This table lists the mean nearest-neighbour distance and formation energy of 11 crystals that contain nitrogen, which I calculated with r2SCAN in VASP.

\begin{tabular}{lrr}
\hline
crystal & mean nearest-neighbour distance (Å) & formation energy (eV/atom) \\
\hline
Ba2AuN (R3m) & 2.93 & -0.71 \\
Zr2Hf4C5N (Cm) & 2.30 & -1.33 \\
In3SbN2 (Imm2) & 2.29 & 0.06 \\
HfTi2AlN (Cmcm) & 2.26 & -1.10 \\
ZrHf3Nb2N6 (P3m1) & 2.23 & -1.72 \\
ZrTaN2 (C2/m) & 2.22 & -1.58 \\
YScAlInN4 (P2/m) & 2.20 & -1.29 \\
Ti3CN2 (I4/mmm) & 2.12 & -1.70 \\
Ta5VN6 (P-6) & 2.07 & -1.33 \\
ZrAlMoN3 (I4mm) & 2.06 & -1.16 \\
ScBN2 (R3m) & 1.70 & -0.81 \\
\hline
\end{tabular}

The formation energy is highest for In3SbN2, at 0.06 eV/atom, and lowest for ZrHf3Nb2N6, at -1.72 eV/atom. I could not find a clear link between the formation energy and the mean nearest-neighbour distance in these data. The mean formation energy comes to -1.45 eV/atom over the 4 crystals that contain zirconium, and to -0.98 eV/atom over all others.